Computed mean nearest-neighbour distance and density of crystals that contain titanium

Each row of the table is one of 10 crystals that contain titanium, and the columns give the mean nearest-neighbour distance and density. All values come from calculations with PET-MAD-S 1.6, run in UPET 0.3.1.

| crystal | structure | mean nearest-neighbour distance (Å) | density (g/cm³) |
|---|---|---|---|
| TiNbSbO6 | P-1 | 1.8956 | 5.4 |
| Ti2MoCN2 | Imm2 | 2.1108 | 6.5 |
| SrTiO3 | P4mm | 2.0793 | 5.1 |
| TiTa2Si4Ge2 | C222 | 2.5725 | 8.4 |
| ZrTi2N3 | I4/mmm | 2.1018 | 6.0 |
| TiNi | Cmcm | 2.5245 | 6.5 |
| TiTaSiGe | Cm | 2.5687 | 8.6 |
| Ti3VC4 | I4/mmm | 2.1367 | 5.1 |
| TiTa3C4 | Pm-3m | 2.2160 | 12.2 |
| TiTa | P4/nmm | 2.8447 | 10.8 |

There is a tendency, with some exceptions, for the mean nearest-neighbour distance to be larger in crystals where the density is higher. TiTa3C4 and TiTa2Si4Ge2 go against this tendency. The density of TiTa3C4 (12.2 g/cm³) is higher than that of TiTa2Si4Ge2 (8.4 g/cm³), yet its mean nearest-neighbour distance (2.2160 Å) is smaller than the mean nearest-neighbour distance of TiTa2Si4Ge2 (2.5725 Å). Among the crystals, 4 contain tantalum. Their mean density is 10.0 g/cm³, compared with 5.8 g/cm³ for the others.